## Calculated shear modulus and volume per atom for crystals that contain indium

Entries: 6 crystals that contain indium. For each, shear modulus and volume per atom as calculated with PET-OMAD-S (UPET 0.3.1).

\begin{tabular}{lrrr}
\hline
crystal & structure & shear modulus (GPa) & volume per atom (Å³) \\
\hline
YSc4InN6 & C2/m & 123.85 & 11.9 \\
AlIn3N4 & Pm & 62.84 & 14.1 \\
Al2Ga3InP6 & P1 & 39.74 & 21.0 \\
Al3GaIn5Sb3As6 & P31m & 26.02 & 27.8 \\
In3SbP2 & C222\_1 & 25.56 & 28.1 \\
Al2InSb2As & Imm2 & 26.51 & 28.7 \\
\hline
\end{tabular}

Where the volume per atom is larger, the shear modulus is mostly lower. Counterexample: volume per atom of Al2InSb2As is larger than that of Al3GaIn5Sb3As6 (28.7 Å³, 27.8 Å³), yet the shear modulus of Al2InSb2As is higher (26.51 GPa, 26.02 GPa). Crystals that contain antimony: 3, mean shear modulus 26.03 GPa. All others: mean 75.48 GPa. Of all entries, YSc4InN6 has the highest shear modulus and In3SbP2 the lowest (123.85 GPa and 25.56 GPa).